## Table of band gap, electron affinity and ionisation energy for films that contain gallium

None of the values in this table are measured. The band gap, electron affinity and ionisation energy of these 6 films that contain gallium come from vdW-DF2 calculations carried out in SIESTA 5.4.2. Keep in mind that the structures were not relaxed with the same method: the relaxation was done with r2SCAN.

```
crystal,crystal structure,film,band gap (eV),electron affinity (eV),ionisation energy (eV)
LiGaSe2(110),I-42d,4.2 Å,2.63,3.48,6.1
ScAl2GaO6(10-10),P-3m1,10.9 Å,2.39,3.91,6.3
AlGa2As2P(010),Imm2,7.9 Å,1.27,4.03,5.3
GaCuSe2(110),I-42d,5.9 Å,0.89,4.63,5.5
Al4GaSb5(100),Imm2,4.4 Å,1.50,3.54,5.0
GaIn2SbAs2(100),Imm2,4.3 Å,1.35,3.72,5.1
```

A larger band gap usually goes with a smaller electron affinity in this table. This is a tendency, and it has exceptions. ScAl2GaO6(10-10) and Al4GaSb5(100) run against this: ScAl2GaO6(10-10) has the larger band gap (2.39 eV against 1.50 eV), yet its electron affinity is larger (3.91 eV against 3.54 eV). If we sort the table by band gap, LiGaSe2(110) comes out on top with 2.63 eV and GaCuSe2(110) at the bottom with 0.89 eV.